Results for crystals of space group P-3m1: formation energy, density and volume per atom

This table holds calculated values of the formation energy, density and volume per atom for 18 crystals of space group P-3m1, obtained with PBEsol in VASP. The column for mean atomic mass comes from the formula alone and not from the calculations.

```
crystal      mean atomic mass (u)  formation energy (eV/atom)  density (g/cm³)  volume per atom (Å³)
NaInB2C2                    30.58                        0.22              4.7                10.857
InAu3Ge4                   124.53                        0.06             10.0                20.596
CuAu2Cl3                    93.97                        0.03              8.7                18.007
TaRu9W2                    121.52                       -0.08             14.4                14.048
CoCu2Au3Sn6                124.10                       -0.14             10.3                19.956
In6Au2Sn                   133.51                       -0.15              8.8                25.315
NaLiB2C2                    12.60                       -0.21              2.5                 8.476
Ca2Zn5Ni5                   58.38                       -0.23              6.6                14.692
Cs6Cu2SO                    97.26                       -0.37              3.5                45.585
SrV2As2                     67.87                       -0.57              5.6                20.276
Al3CoNi2                    42.88                       -0.64              6.1                11.593
SrMn2P2                     51.89                       -0.66              5.0                17.379
Zr4Nb2C3N3                  52.40                       -1.32              7.4                11.740
LiTiS2                      29.73                       -1.51              3.2                15.256
K3LiCr2O8                   25.44                       -2.07              2.9                14.590
Ba3CaRu2O9                  53.21                       -2.22              6.6                13.490
Li2AlGaO4                   21.82                       -2.23              3.5                10.307
Sr3ZrHf2O9                  57.00                       -3.44              6.8                13.870
```

Cs6Cu2SO has the largest volume per atom in the table, 45.585 Å³, and NaLiB2C2 has the smallest, 8.476 Å³. In most cases, a crystal with a larger volume per atom also has a higher mean atomic mass. The tendency does not hold for LiTiS2 and Ba3CaRu2O9. With 15.256 Å³ against 13.490 Å³, LiTiS2 has the larger volume per atom, yet its mean atomic mass is lower: 29.73 u against 53.21 u.